### Crystals of space group P3m1 that contain lead: shear modulus and volume per atom from calculations

For 15 crystals of space group P3m1 that contain lead we calculated the shear modulus and volume per atom with PET-OMat-S in UPET, and the table collects the results.

```json
[
  {"crystal": "Si5PbC6", "shear modulus (GPa)": 134.3, "volume per atom (Å³)": 11.7},
  {"crystal": "Sn2PbC3", "shear modulus (GPa)": 76.1, "volume per atom (Å³)": 17.2},
  {"crystal": "Ge3Pb2C3", "shear modulus (GPa)": 39.1, "volume per atom (Å³)": 17.6},
  {"crystal": "VSnPbC", "shear modulus (GPa)": 28.2, "volume per atom (Å³)": 21.4},
  {"crystal": "NbSnPbC", "shear modulus (GPa)": 26.3, "volume per atom (Å³)": 21.7},
  {"crystal": "Ge2SnPb3C2", "shear modulus (GPa)": 25.0, "volume per atom (Å³)": 25.3},
  {"crystal": "SiGe7Pb4", "shear modulus (GPa)": 19.5, "volume per atom (Å³)": 29.8},
  {"crystal": "MnPb2TeSe2", "shear modulus (GPa)": 19.0, "volume per atom (Å³)": 28.2},
  {"crystal": "GePb3C2", "shear modulus (GPa)": 18.7, "volume per atom (Å³)": 23.5},
  {"crystal": "Sn2PbTe2Se", "shear modulus (GPa)": 13.6, "volume per atom (Å³)": 32.2},
  {"crystal": "TaSnPbC", "shear modulus (GPa)": 12.8, "volume per atom (Å³)": 21.6},
  {"crystal": "Si2SnPb5", "shear modulus (GPa)": 10.1, "volume per atom (Å³)": 36.0},
  {"crystal": "Si4Ge5Pb2C", "shear modulus (GPa)": 9.8, "volume per atom (Å³)": 22.8},
  {"crystal": "SiPb3Se", "shear modulus (GPa)": 9.5, "volume per atom (Å³)": 31.0},
  {"crystal": "GeSnPb2", "shear modulus (GPa)": 7.4, "volume per atom (Å³)": 35.3}
]
```

The shear modulus and the volume per atom mostly pull in opposite directions here. Where the shear modulus is higher, the volume per atom is usually smaller. One pair that breaks the pattern is Ge2SnPb3C2 and TaSnPbC. The shear modulus of Ge2SnPb3C2 is 25.0 GPa and that of TaSnPbC is 12.8 GPa, yet the volume per atom of Ge2SnPb3C2, 25.3 Å³, is larger than the 21.6 Å³ of TaSnPbC. In the series VSnPbC 28.2 GPa, NbSnPbC 26.3 GPa, TaSnPbC 12.8 GPa we swap one element for the next one down its group, and each swap lowers the shear modulus. The shear modulus spans from 7.4 GPa for GeSnPb2 up to 134.3 GPa for Si5PbC6.